# Films that contain indium: band gap and mean nearest-neighbour distance

For this part of the report we calculated the band gap and mean nearest-neighbour distance of 6 films that contain indium using PBE+D3(BJ) in SIESTA 5.4.2, and the results are collected in the table.

| crystal | crystal structure | film | band gap (eV) | mean nearest-neighbour distance (Å) |
|---|---|---|---|---|
| In2AsP(11-20) | R3m | 6.4 Å | 0.6 | 2.5943 |
| AlInBiSb(11-20) | R3m | 4.6 Å | 1.0 | 2.7390 |
| GaInO3(10-11) | R-3 | 8.6 Å | 1.0 | 1.9549 |
| In2CuPS2(100) | I-4m2 | 8.0 Å | 0.3 | 2.4166 |
| InP(110) | zinc blende | 10.4 Å | 1.2 | 2.5593 |
| GaInSb2(11-20) | P3m1 | 6.7 Å | 0.6 | 2.7296 |

The band gap and the mean nearest-neighbour distance do not seem to be connected in any clear way here.